Below you will find density of states near the Fermi level and mean nearest-neighbour distance of 9 crystals of two elements. The numbers come from vdW-DF-cx calculations run in Quantum ESPRESSO. Unlike the other columns, mean atomic mass follows from the chemical formula alone.

```
crystal,structure,mean atomic mass (u),DOS within 0.2 eV of the Fermi level (states/eV per atom),mean nearest-neighbour distance (Å)
PdSb,NiAs type,114.09,0.46,2.7464
Ag3Hg,Cu3Au type,131.05,0.26,2.9213
MoB2,P6/mmm,39.19,0.49,1.9598
CdO,rock salt,64.20,0.24,2.3542
GaS,rock salt,50.89,0.41,2.6010
MoP,WC type,63.46,0.39,2.4455
HfB2,P6/mmm,66.70,0.10,2.0360
TiAl,P4/mmm,37.42,0.91,2.8000
CdO,CsCl type,64.20,0.30,2.5021
```

Sorting by density of states near the Fermi level mostly sorts by mean atomic mass in reverse: crystals with a higher density of states near the Fermi level generally show a lower mean atomic mass. The trend breaks for PdSb and CdO (rock salt). With 0.46 states/eV per atom against 0.24 states/eV per atom, the density of states near the Fermi level of PdSb is higher, while its mean atomic mass of 114.09 u is higher than the 64.20 u of CdO (rock salt). Ag3Hg and HfB2 do not follow the trend either. The density of states near the Fermi level of Ag3Hg is higher (0.26 states/eV per atom versus 0.10 states/eV per atom), while its mean atomic mass is higher (131.05 u versus 66.70 u for HfB2). The highest density of states near the Fermi level in the table belongs to TiAl, at 0.91 states/eV per atom, and the lowest to HfB2, at 0.10 states/eV per atom.